Listed below are band gap, electron affinity and ionisation energy of 10 films that contain sulfur. Every value was calculated with PW91 using GPAW 26.7.0. All structures come from an earlier relaxation with PBEsol, a different method.

```
crystal         crystal structure                    film  band gap (eV)  electron affinity (eV)  ionisation energy (eV)
Cs2S3(100)                 Cmc2_1                  15.1 Å          1.471                   2.841                   4.312
Li3PS4(100)                 I-42m                   5.5 Å          2.734                   2.998                   5.732
Be3Te2S(110)                    –  12 Å, S at the surface          1.594                   3.539                   5.133
Zn2SeS(11-20)                 R3m                   7.8 Å          2.212                   3.695                   5.907
Pb2SeS(110)                P4/mmm                   9.0 Å          0.611                   3.716                   4.327
ZnHgSeS(11-20)                R3m                   4.1 Å          1.901                   3.805                   5.706
AlGa2InS6(010)                 Cm                   3.7 Å          1.515                   3.944                   5.459
CdS(110)              zinc blende                   8.3 Å          1.686                   4.348                   6.035
Ti2SO3(001)                     –   9 Å, S at the surface          1.997                   5.223                   7.219
Ti4SO7(100)                     –  12 Å, S at the surface          1.384                   5.548                   6.932
```

In most cases, the ionisation energy is higher where the electron affinity is larger. Against the trend, the ionisation energy of Pb2SeS(110) (4.327 eV) is lower than that of Li3PS4(100) (5.732 eV), even though the electron affinity of Pb2SeS(110) is larger, 3.716 eV against 2.998 eV. The same kind of exception occurs for AlGa2InS6(010) against Zn2SeS(11-20). With 3.944 eV, AlGa2InS6(010) has the larger electron affinity of the two (3.695 eV for Zn2SeS(11-20)), while its ionisation energy of 5.459 eV is lower than the 5.907 eV of Zn2SeS(11-20). The electron affinity hardly separates Zn2SeS(11-20) (3.695 eV) from Pb2SeS(110) (3.716 eV). Their ionisation energy, however, does: 5.907 eV for Zn2SeS(11-20) and 4.327 eV for Pb2SeS(110).